The table lists the longitudinal speed of sound, Poisson's ratio, elastic constant C12 and lattice parameter a of 6 crystals of space group Pm-3m that contain carbon. All values were calculated with r2SCAN in GPAW.

```
crystal	longitudinal speed of sound (km/s)	Poisson's ratio	C12 (GPa)	a (Å)
Y3TlC	5.12	0.1689	32.4	4.905
Lu3TlC	4.23	0.1628	34.4	4.749
Hf3TaC4	6.51	0.1936	124.6	4.594
Sc3TlC	6.00	0.1667	42.2	4.536
CdNi3C	5.73	0.3532	139.0	3.828
ZnNi3C	6.10	0.3634	131.9	3.738
```

On the whole, the lattice parameter a is smaller in crystals whose elastic constant C12 is higher. The trend is not without exceptions. Hf3TaC4 is an exception. Its elastic constant C12 is higher than that of Sc3TlC (124.6 GPa against 42.2 GPa). Yet its lattice parameter a, 4.594 Å, is larger than that of Sc3TlC, 4.536 Å. Of all entries, the lattice parameter a of Y3TlC is largest (4.905 Å). That of ZnNi3C is smallest (3.738 Å).